The following table gives calculated values for 13 films with (100) faces. The ionisation energy, minimum direct gap and mean nearest-neighbour distance were computed with LDA, and all runs were performed with GPAW.

<table>
<tr><th>crystal</th><th>crystal structure</th><th>film</th><th>ionisation energy (eV)</th><th>minimum direct gap (eV)</th><th>mean nearest-neighbour distance (Å)</th></tr>
<tr><td>RbGaF4(100)</td><td>I-4m2</td><td>14.8 Å</td><td>8.83</td><td>4.757</td><td>1.962</td></tr>
<tr><td>ZrO2(100)</td><td>P4_2/nmc</td><td>7.1 Å</td><td>6.10</td><td>3.518</td><td>1.984</td></tr>
<tr><td>HfO2(100)</td><td>P4_2/nmc</td><td>8.8 Å</td><td>5.37</td><td>3.256</td><td>2.036</td></tr>
<tr><td>GeO2(100)</td><td>rutile</td><td>8.8 Å</td><td>8.73</td><td>2.294</td><td>1.847</td></tr>
<tr><td>Zn3SeS2(100)</td><td>Imm2</td><td>7.6 Å</td><td>6.06</td><td>2.259</td><td>2.261</td></tr>
<tr><td>Al3As2P(100)</td><td>I-4m2</td><td>3.9 Å</td><td>5.87</td><td>2.083</td><td>2.334</td></tr>
<tr><td>Li2LuCl5(100)</td><td>I4/m</td><td>4.0 Å</td><td>6.91</td><td>1.917</td><td>2.357</td></tr>
<tr><td>Ga2S3(100)</td><td>Imm2</td><td>12.6 Å</td><td>6.14</td><td>1.804</td><td>2.229</td></tr>
<tr><td>BaCuTeF(100)</td><td>P4/nmm</td><td>8.6 Å</td><td>3.47</td><td>1.460</td><td>2.532</td></tr>
<tr><td>ZnGeN2(100)</td><td>Pna2_1</td><td>10.8 Å</td><td>5.75</td><td>1.105</td><td>1.841</td></tr>
<tr><td>In3SbAsP(100)</td><td>Imm2</td><td>4.3 Å</td><td>4.92</td><td>0.953</td><td>2.544</td></tr>
<tr><td>Ga2InAs3(100)</td><td>Imm2</td><td>6.1 Å</td><td>5.16</td><td>0.722</td><td>2.460</td></tr>
<tr><td>In3As2P(100)</td><td>C2</td><td>12.6 Å</td><td>5.11</td><td>0.667</td><td>2.543</td></tr>
</table>

At the upper end of the range, In3SbAsP(100) reaches a mean nearest-neighbour distance of 2.544 Å. At the lower end stands ZnGeN2(100), with 1.841 Å. A higher ionisation energy is, for the most part, accompanied by a smaller mean nearest-neighbour distance. Li2LuCl5(100) and ZnGeN2(100) form an exception: the higher ionisation energy belongs to Li2LuCl5(100) (6.91 eV, compared with 5.75 eV), whereas its mean nearest-neighbour distance (2.357 Å) is larger than that of ZnGeN2(100) (1.841 Å).